Data set on crystals that contain chromium: elastic constant C13 and maximum atomic spin moment

For 14 crystals that contain chromium, the elastic constant C13 and maximum atomic spin moment were computed with PBEsol using the unnamed plane-wave code, and the results are collected in the following table.

| crystal | structure | C13 (GPa) | max. spin moment of an atom (μB) |
|---|---|---|---|
| Na3CrI6 | P-31c | 9.8 | 2.947 |
| Ba2CrHgS4 | P4/mmm | 13.1 | 2.901 |
| TaCrN2 | I4mm | 23.3 | 1.565 |
| CsCrS2 | R-3m | 33.5 | 2.731 |
| NaCrS2 | R-3m | 36.7 | 2.681 |
| TiCrSb2 | P-3m1 | 79.0 | 2.357 |
| CrAuS2 | R-3m | 99.8 | 2.644 |
| TaCrC2 | P4/mmm | 101.5 | 1.755 |
| ZrCrCN | P4/mmm | 104.0 | 1.991 |
| ZrCr2N3 | I4/mmm | 104.4 | 2.129 |
| Ba2MnCrO6 | P4/mmm | 124.1 | 2.580 |
| ScCrFeCoO6 | R3 | 162.3 | 3.634 |
| CrPd4 | I4/m | 162.3 | 2.891 |
| Ti3CrN4 | P-6m2 | 182.8 | 0.335 |

When the maximum atomic spin moment is compared with the elastic constant C13 across the table, no systematic trend emerges.